# Films that contain hafnium: mean nearest-neighbour distance, density of states near the Fermi level and work function

For 9 films that contain hafnium, the table gives mean nearest-neighbour distance, density of states near the Fermi level and work function as calculated with PBEsol in VASP 6.6.1.

| crystal | crystal structure | film | mean nearest-neighbour distance (Å) | DOS within 0.2 eV of the Fermi level (states/eV per atom) | work function (eV) |
|---|---|---|---|---|---|
| HfTaIr6(111) | – | 9 Å, Ta at the surface | 2.663 | 1.04 | 5.2 |
| Hf2VCN2(010) | Imm2 | 6.6 Å | 2.120 | 0.31 | 3.1 |
| Zr5Hf3Ga2(11-20) | – | 8 Å, Ga at the surface | 2.933 | 1.36 | 3.6 |
| Hf2TaC3(10-10) | P-3m1 | 11.1 Å | 2.168 | 0.34 | 3.8 |
| HfTiN2(010) | Pmmn | 6.6 Å | 2.108 | 0.36 | 2.5 |
| Hf2NiCu(010) | Amm2 | 8.1 Å | 2.558 | 0.98 | 3.7 |
| Hf3TaPd3Si2(001) | – | 11 Å, Ta at the surface | 2.561 | 0.88 | 3.9 |
| HfSnSe4(001) | I4_1/a | 13.7 Å | 2.622 | 0.23 | 5.7 |
| HfNb2CN2(001) | Immm | 18.8 Å | 2.166 | 0.42 | 3.3 |

As a rule, where the mean nearest-neighbour distance is larger, the work function is larger too. Against this tendency, Zr5Hf3Ga2(11-20) has a larger mean nearest-neighbour distance than Hf3TaPd3Si2(001) (2.933 Å against 2.561 Å) and yet a smaller work function (3.6 eV against 3.9 eV). The mean nearest-neighbour distance ranges from 2.108 Å for HfTiN2(010) to 2.933 Å for Zr5Hf3Ga2(11-20).